### Calculated mean nearest-neighbour distance and density of crystals that contain tellurium

Using UPET at the PET-OMat-S level, the mean nearest-neighbour distance and density were computed for 10 crystals that contain tellurium, and the table below reports them. The mean atomic mass listed here is derived from the formula, not computed by the workflow.

```
crystal             structure  mean atomic mass (u)  mean nearest-neighbour distance (Å)  density (g/cm³)
Ca2TeSe                 P-6m2                    72                               3.0813              4.0
CdTe                rock salt                   120                               3.0677              6.9
TbLuTe2                  R-3m                   147                               3.0372              8.6
Sn4TeSe2S                C2/m                    99                               3.0090              5.8
Cd3HgTe4                P-43m                   131                               2.8720              6.0
YFeTe3       cubic perovskite                   106                               2.7941              6.4
Hg5Te3Se2                Imm2                   154                               2.7648              7.4
Mg2Cd3Te4Se                Cm                    98                               2.7639              4.8
ZnHg2Te2S                P3m1                   126                               2.6796              6.7
Ti6FeTeS                  P-6                    56                               2.5079              5.8
```

Of the crystals in the table, TbLuTe2 has the highest density, at 8.6 g/cm³, and Ca2TeSe the lowest density, at 4.0 g/cm³. Across the table, crystals with a higher mean atomic mass mostly have a higher density as well, although the link is not strict.

The comparison between Cd3HgTe4 and CdTe departs from this pattern, since Cd3HgTe4 has the higher mean atomic mass, 131 u against 120 u, while its density is lower, 6.0 g/cm³ against 6.9 g/cm³. With a volume per atom of 36.53 Å³ against 28.87 Å³, the atoms of Cd3HgTe4 take up more room than those of CdTe. As density is the mean atomic mass divided by this volume, it is this difference that makes Cd3HgTe4 the less dense crystal despite its heavier atoms. The 4 crystals that contain selenium have a mean density of 5.5 g/cm³, while the remaining crystals average 6.7 g/cm³.